The band gap and effective electron mass of 16 crystals that contain oxygen are listed below. They were computed with VASP 6.6.1, using HSE06. The geometry of each crystal was relaxed beforehand, using PBEsol. The mean atomic mass follows directly from the formula. No calculation is needed for it.

```
crystal             band gap (eV)  electron mass (mₑ)  mean atomic mass (u)
Ga2O3 (R-3c)                 4.55                0.25                    37
MgZnO2 (I-42d)               3.72                0.32                    30
KTlO (C2/m)                  1.85                0.39                    86
Lu2O3 (R-3c)                 5.91                0.39                    80
Ca2Hf2S3O3 (Fmm2)            2.57                0.45                    58
BaSrHf2O6 (R3m)              5.23                0.47                    68
Ca2Ti2S3O3 (Fmm2)            1.33                0.50                    32
SiO2 (P4_12_12)              7.40                0.54                    20
SiO2 (C222_1)                7.34                0.55                    20
Sr3ZrTi2O9 (P-3m1)           3.73                0.59                    40
Ba3ZrTi2O9 (P-3m1)           3.66                0.61                    50
Ca3ZrTi2O9 (P-3m1)           3.86                0.61                    30
CaTiO3 (Amm2)                3.83                0.73                    27
PbTiO3 (Amm2)                3.04                0.81                    61
Ca2NiPtO6 (P-3m1)            2.54                1.13                    43
Sr2NiPtO6 (P-3m1)            2.46                1.24                    53
```

At the top of the range in effective electron mass stands Sr2NiPtO6, with 1.24 mₑ. At the bottom stands Ga2O3, with 0.25 mₑ. Knowing the band gap of a crystal here says little about its effective electron mass.